### Point defects in crystals that contain oxygen: distance to the site's neighbours and maximum gap near the Fermi level

We calculated the distance to the site's neighbours and maximum gap near the Fermi level of 8 point defects in crystals that contain oxygen with PBEsol, using the unnamed code. The values are collected below.

\begin{tabular}{lrrrr}
\hline
crystal & crystal structure & defect & mean distance to neighbours (Å) & max. gap near the Fermi level (eV) \\
\hline
LaVO4 & I4\_1/amd & W-doped, cell of 36 atoms & 1.780 & 3.1 \\
BaNiO3 & P6\_3mc & Cu-doped, cell of 30 atoms & 1.928 & 0.5 \\
ZnWO4 & P2/c & Mo-doped, cell of 24 atoms & 1.943 & 2.6 \\
MgZn2O3 & Cm & Cu-doped, cell of 36 atoms & 1.981 & 0.7 \\
GdTaO4 & C2/c & 6.25\% F & 2.079 & 3.6 \\
K3TaO8 & I-42m & Hf-doped, cell of 48 atoms & 2.109 & 3.2 \\
In2Ag3BiO6 & C2/m & Sn-doped, cell of 36 atoms & 2.113 & 1.7 \\
AlBiO3 & R3c & 12.5\% Sb & 2.343 & 2.7 \\
\hline
\end{tabular}

In this set, the maximum gap near the Fermi level does not follow the distance to the site's neighbours in any clear way. The distance to the site's neighbours hardly separates Cu-doped BaNiO3 (1.928 Å) from Mo-doped ZnWO4 (1.943 Å). The maximum gap near the Fermi level does, at 0.5 eV against 2.6 eV. GdTaO4 with 6.25% F has the largest maximum gap near the Fermi level, at 3.6 eV. Cu-doped BaNiO3 has the smallest, at 0.5 eV.